**Distance to the site's neighbours, substitution energy and maximum atomic spin moment of point defects in crystals that contain selenium**

We calculated the distance to the site's neighbours, substitution energy and maximum atomic spin moment of 17 point defects in crystals that contain selenium with rVV10, using the unnamed code. The results are collected in the table.

```
crystal,crystal structure,defect,mean distance to neighbours (Å),substitution energy (eV),max. spin moment of an atom (μB)
SiSe2,Ibam,"V-doped, cell of 36 atoms",2.367,-0.2,1.0
TaWSe3S,P3m1,"Fe-doped, cell of 24 atoms",2.471,2.0,1.9
VSe2,CdI2 type,"I-doped, cell of 27 atoms",2.821,-0.2,0.9
SbAsSe3,Pnma,"Si-doped, cell of 40 atoms",2.687,0.8,0.2
GaSe,P6_3/mmc,"Ni-doped, cell of 32 atoms",2.352,1.6,0.7
WSe2,P6_3/mmc,"Fe-doped, cell of 24 atoms",2.504,1.8,2.0
TiSe2,CdI2 type,"Mo-doped, cell of 27 atoms",2.602,2.4,0.9
GeSe,Pnma,"Co-doped, cell of 32 atoms",2.382,1.4,2.2
InSe,P6_3/mmc,"Nb-doped, cell of 32 atoms",2.624,3.9,0.5
VWTe2Se2,P-6m2,"S-doped, cell of 24 atoms",2.471,-0.5,0.9
Pt5Se8S2,Cm,"V-doped, cell of 30 atoms",2.545,-0.4,1.4
TaMo4Se10,P1,"V-doped, cell of 30 atoms",2.532,-0.1,0.5
WMoSe3S,Pmn2_1,"Fe-doped, cell of 24 atoms",2.493,2.3,2.0
TaSe2,P-6m2,"V-doped, cell of 36 atoms",2.586,0.3,1.5
PtSnSe4,P-3m1,"Cr-doped, cell of 24 atoms",2.580,0.2,2.7
W4Te3Se5,Pm,"Fe-doped, cell of 24 atoms",2.575,1.4,2.0
TiVSn2Se8,Cm,"I-doped, cell of 24 atoms",2.974,-0.8,1.2
```

The maximum atomic spin moment was largest for Cr-doped PtSnSe4 (2.7 μB) and smallest for Si-doped SbAsSe3 (0.2 μB). In this table, the distance to the site's neighbours and the maximum atomic spin moment showed no clear relation to each other.

Defect energies are for neutral defects, with atoms exchanged with the pure elements.